This table collects calculated distance to the site's neighbours and gap between filled and empty levels for 13 sulfur-doped crystals. The calculations used r2SCAN+D3(BJ) and were carried out in the unnamed plane-wave code.

```json
[
  {"crystal": "Ba3SrTa2O9", "crystal structure": "P6_3/m", "defect": "S-doped, cell of 30 atoms", "mean distance to neighbours (Å)": 2.659, "gap between filled and empty levels (eV)": 3.37},
  {"crystal": "InSe", "crystal structure": "P6_3/mmc", "defect": "S-doped, cell of 32 atoms", "mean distance to neighbours (Å)": 2.543, "gap between filled and empty levels (eV)": 0.89},
  {"crystal": "Al2AsP", "crystal structure": "P3m1", "defect": "S-doped, cell of 48 atoms", "mean distance to neighbours (Å)": 2.443, "gap between filled and empty levels (eV)": 0.00},
  {"crystal": "TaBiO4", "crystal structure": "P-1", "defect": "S-doped, cell of 24 atoms", "mean distance to neighbours (Å)": 2.437, "gap between filled and empty levels (eV)": 2.74},
  {"crystal": "SrCuSeF", "crystal structure": "P4/nmm", "defect": "S-doped, cell of 32 atoms", "mean distance to neighbours (Å)": 2.376, "gap between filled and empty levels (eV)": 1.89},
  {"crystal": "Cu2ZnSnSe4", "crystal structure": "I-4", "defect": "S-doped, cell of 40 atoms", "mean distance to neighbours (Å)": 2.334, "gap between filled and empty levels (eV)": 0.14},
  {"crystal": "Ta2VO6", "crystal structure": "P4_2/mnm", "defect": "S-doped, cell of 36 atoms", "mean distance to neighbours (Å)": 2.309, "gap between filled and empty levels (eV)": 0.34},
  {"crystal": "Al4Bi2O9", "crystal structure": "Pbam", "defect": "S-doped, cell of 30 atoms", "mean distance to neighbours (Å)": 2.303, "gap between filled and empty levels (eV)": 2.85},
  {"crystal": "Li7TaO6", "crystal structure": "R3", "defect": "S-doped, cell of 56 atoms", "mean distance to neighbours (Å)": 2.284, "gap between filled and empty levels (eV)": 4.19},
  {"crystal": "NbGaO4", "crystal structure": "C2/m", "defect": "S-doped, cell of 36 atoms", "mean distance to neighbours (Å)": 2.249, "gap between filled and empty levels (eV)": 2.94},
  {"crystal": "SrSiO3", "crystal structure": "cubic perovskite", "defect": "S-doped, cell of 40 atoms", "mean distance to neighbours (Å)": 2.238, "gap between filled and empty levels (eV)": 3.08},
  {"crystal": "Si3N4", "crystal structure": "P6_3/m", "defect": "S-doped, cell of 42 atoms", "mean distance to neighbours (Å)": 2.166, "gap between filled and empty levels (eV)": 0.00},
  {"crystal": "InSiTe3", "crystal structure": "P-31m", "defect": "S-doped, cell of 30 atoms", "mean distance to neighbours (Å)": 2.136, "gap between filled and empty levels (eV)": 0.64}
]
```

Averaged over the 7 crystals that contain oxygen, the gap between filled and empty levels is 2.79 eV. For the rest of the table the mean is 0.59 eV. Knowing the gap between filled and empty levels of a crystal here says little about its distance to the site's neighbours.